Change in volume per atom, maximum gap near the Fermi level and substitution energy of bromine-doped crystals

Calculated change in volume per atom, maximum gap near the Fermi level and substitution energy for 14 bromine-doped crystals. Method: r2SCAN. Code: unnamed code.

| crystal | crystal structure | defect | change in volume (%) | max. gap near the Fermi level (eV) | substitution energy (eV) |
|---|---|---|---|---|---|
| AlN | wurtzite | Br-doped, cell of 72 atoms | 2.809 | 4.3 | 9.9 |
| La2O3 | P-3m1 | Br-doped, cell of 45 atoms | 4.017 | 3.8 | 6.2 |
| Mg2SeS | R3m | Br-doped, cell of 32 atoms | 1.309 | 3.1 | 2.2 |
| LiNbO3 | R3c | Br-doped, cell of 40 atoms | 5.777 | 3.0 | 5.0 |
| Na3ClO | Pm-3m | Br-doped, cell of 40 atoms | 0.593 | 2.7 | 0.3 |
| BaTiO3 | R3m | Br-doped, cell of 35 atoms | 5.148 | 2.6 | 5.0 |
| ZnS | P6_3mc | Br-doped, cell of 32 atoms | 2.929 | 2.6 | 2.5 |
| SrTiO3 | cubic perovskite | Br-doped, cell of 40 atoms | 4.837 | 2.1 | 6.1 |
| MgO2 | Pa-3 | Br-doped, cell of 48 atoms | 4.399 | 2.0 | 3.8 |
| GaP | zinc blende | Br-doped, cell of 32 atoms | 2.077 | 1.4 | 2.8 |
| Ga2HgSe4 | I-4 | Br-doped, cell of 35 atoms | 2.593 | 1.4 | 0.8 |
| BaScCuSe3 | Cmcm | Br-doped, cell of 36 atoms | 0.860 | 1.0 | 0.8 |
| CdGeP2 | I-42d | Br-doped, cell of 32 atoms | 2.181 | 0.6 | 0.8 |
| ZnSnP2 | I-42d | Br-doped, cell of 32 atoms | 2.447 | 0.4 | 1.3 |

- Trend: larger change in volume per atom, higher substitution energy. It holds for most rows, not all.
- Br-doped LiNbO3 is an exception with respect to Br-doped AlN. Its change in volume per atom is larger (5.777 % against 2.809 %), but its substitution energy is lower (5.0 eV against 9.9 eV).
- For change in volume per atom, Br-doped LiNbO3 is at the top with 5.777 % and Br-doped Na3ClO at the bottom with 0.593 %.
- Split the table. The 6 crystals that contain oxygen have a mean change in volume per atom of 4.128 %. The remaining ones have 2.151 %.

Defects: neutral. Energies: atoms exchanged with the pure elements.